The table lists the band gap, mean nearest-neighbour distance and energy above the bulk of 8 sheets that contain sulfur, calculated with LDA in SIESTA.

<table>
<tr><th>crystal</th><th>form</th><th>band gap (eV)</th><th>mean nearest-neighbour distance (Å)</th><th>energy above the bulk (J/m²)</th></tr>
<tr><td>Ga2In2SeS3</td><td>single layer</td><td>2.095</td><td>2.39</td><td>0.19</td></tr>
<tr><td>SiS2</td><td>2 layers</td><td>1.258</td><td>2.30</td><td>0.24</td></tr>
<tr><td>GaInS2</td><td>4 layers</td><td>0.890</td><td>2.43</td><td>0.25</td></tr>
<tr><td>SnS2</td><td>3 layers</td><td>1.119</td><td>2.58</td><td>0.28</td></tr>
<tr><td>TiSn2S6</td><td>single layer</td><td>0.407</td><td>2.49</td><td>0.30</td></tr>
<tr><td>TaPtSeS3</td><td>2 layers</td><td>0.000</td><td>2.41</td><td>0.36</td></tr>
<tr><td>Sn2SeS</td><td>4 layers</td><td>0.342</td><td>2.67</td><td>0.57</td></tr>
<tr><td>Pt2TeS</td><td>3 layers</td><td>0.000</td><td>2.46</td><td>0.66</td></tr>
</table>

Where the energy above the bulk is higher, the band gap is mostly smaller. SnS2 departs from this tendency: its energy above the bulk is higher than that of GaInS2 (0.28 J/m² against 0.25 J/m²), yet its band gap is larger (1.119 eV against 0.890 eV).